### A table of minimum direct gaps for crystals that contain cadmium

This table gathers calculated values of minimum direct gaps for 10 crystals that contain cadmium. The calculations used mBJ and were run in VASP 6.6.1. The geometries used here come from earlier relaxations with PBEsol. The mean atomic mass comes from the formula alone and needs no calculation.

| crystal | mean atomic mass (u) | minimum direct gap (eV) |
|---|---|---|
| Cd4HgSe4S (R3m) | 99.82 | 1.262 |
| CdCu2SnTe4 (I-42m) | 108.58 | 0.353 |
| MgCdC2O6 (R-3) | 25.67 | 7.183 |
| MgZnCd2S4 (P3m1) | 55.34 | 2.903 |
| Zn2Cd2SeS3 (P3m1) | 66.34 | 2.626 |
| CdSnO3 (Cm) | 55.82 | 1.912 |
| CdHgS2 (P-4m2) | 94.28 | 1.558 |
| Mg3Cd5O8 (P3m1) | 47.68 | 1.587 |
| ZnCdCu4Si2Se8 (Pm) | 69.99 | 1.222 |
| CdPbSeS (P3m1) | 107.66 | 2.622 |

Crystals with a larger minimum direct gap tend to have a lower mean atomic mass. Zn2Cd2SeS3 and Mg3Cd5O8 go against this trend: Zn2Cd2SeS3 has the larger minimum direct gap of the two (2.626 eV against 1.587 eV), yet its mean atomic mass is higher (66.34 u against 47.68 u). At the two ends of the minimum direct gap range sit MgCdC2O6, with 7.183 eV, and CdCu2SnTe4, with 0.353 eV.